This table gathers calculated values of maximum shift of a host atom and outward shift of the neighbours for 7 point defects in crystals that contain tin. The calculations used PET-OMat-S and were run in UPET.

| crystal | crystal structure | defect | max. shift of a host atom (Å) | mean outward shift of neighbours (Å) |
|---|---|---|---|---|
| Al2SnPbO6 | R3 | Sn vacancy, cell of 39 atoms | 0.41 | 0.20 |
| Si13Sn | R3m | Sn-on-Si antisite (site 4 of 13), cell of 42 atoms | 0.18 | 0.17 |
| InCo3SnS2 | R-3m | S-on-Sn antisite, cell of 28 atoms | 0.19 | -0.03 |
| SnPb4TeSe4 | Cm | Pb vacancy (site 4 of 4), cell of 29 atoms | 0.17 | 0.13 |
| Si7Sn | P-43m | Sn vacancy, cell of 31 atoms | 0.42 | -0.42 |
| ScAuSn | half-Heusler | Sc vacancy, cell of 23 atoms | 0.07 | 0.05 |
| SnC | P6_3mc | Sn vacancy (site 1 of 2), cell of 31 atoms | 0.18 | 0.17 |

At the two ends of the maximum shift of a host atom range sit the Sn vacancy in Si7Sn, with 0.42 Å, and the Sc vacancy in ScAuSn, with 0.07 Å. Here the maximum shift of a host atom and the outward shift of the neighbours appear largely unrelated.